For each of 7 crystals that contain gold, the table gives Fermi velocity, volume per atom, maximum zone-centre phonon frequency without LO shift and minimum optical phonon frequency. Values are results of PBEsol calculations carried out with SIESTA 5.4.2.

```
crystal                mean Fermi velocity (×10⁵ m/s)  volume per atom (Å³)  max. phonon at Γ, no LO shift (cm⁻¹)  min. optical phonon at Γ (cm⁻¹)
ZnAu (Fd-3m)                                    14.93                 15.48                                188.48                           124.41
Ga2Au (antifluorite)                            11.59                 19.19                                148.48                           145.65
CdAg2Au (Heusler)                               13.85                 17.48                                159.41                           112.92
InAuBi (half-Heusler)                            8.21                 26.44                                107.70                            88.35
AuPd2 (CdI2 type)                                2.75                 15.35                                201.22                            67.79
Cu2Au (CdI2 type)                               10.88                 13.66                                253.60                            70.07
AlCu2Au (Heusler)                               12.62                 13.69                                260.03                           169.70
```

Crystals with a higher maximum zone-centre phonon frequency without LO shift tend to have a smaller volume per atom, though not in every case. The tendency does not hold for AlCu2Au compared with Cu2Au. With a higher maximum zone-centre phonon frequency without LO shift (260.03 cm⁻¹, against 253.60 cm⁻¹ for Cu2Au), AlCu2Au has a larger volume per atom, 13.69 Å³ against 13.66 Å³. InAuBi has the largest volume per atom in this set (26.44 Å³). The smallest value is that of Cu2Au (13.66 Å³).